Minimum direct gaps for a set of crystals that contain cadmium

Listed: minimum direct gaps of 9 crystals that contain cadmium, computed with revPBE in SIESTA 5.4.2. The crystal structures had been relaxed with a different method, PBE, before these calculations. The mean atomic mass is not a calculated result. It follows from the formula.

| crystal | minimum direct gap (eV) | mean atomic mass (u) |
|---|---|---|
| Zn2CdSeS2 (Imm2) | 1.454 | 64.4 |
| CdPbS2 (R3m) | 1.586 | 95.9 |
| CdPbSe2 (R3m) | 1.411 | 119.4 |
| CsCdBr3 (P6_3/mmc) | 3.179 | 97.0 |
| CdPbTe2 (R3m) | 1.304 | 143.7 |
| CdPbSeS (R3m) | 1.056 | 107.7 |
| CdHgC2O6 (R-3) | 2.683 | 43.3 |
| Cd5PbSe6 (P3m1) | 1.023 | 103.6 |
| Mg2CdO3 (Immm) | 2.342 | 34.8 |

Where the mean atomic mass is higher, the minimum direct gap is usually smaller. Compare CdPbSe2 (mean atomic mass 119.4 u, minimum direct gap 1.411 eV) with Cd5PbSe6 (mean atomic mass 103.6 u, minimum direct gap 1.023 eV). CdPbSe2 has the higher mean atomic mass, yet the larger minimum direct gap. Going down a group in the series CdPbS2 1.586 eV, CdPbSe2 1.411 eV, CdPbTe2 1.304 eV, the minimum direct gap goes down at every step. CdPbS2 and CsCdBr3 have nearly the same mean atomic mass (95.9 u and 97.0 u), but their minimum direct gap differs clearly: 1.586 eV against 3.179 eV.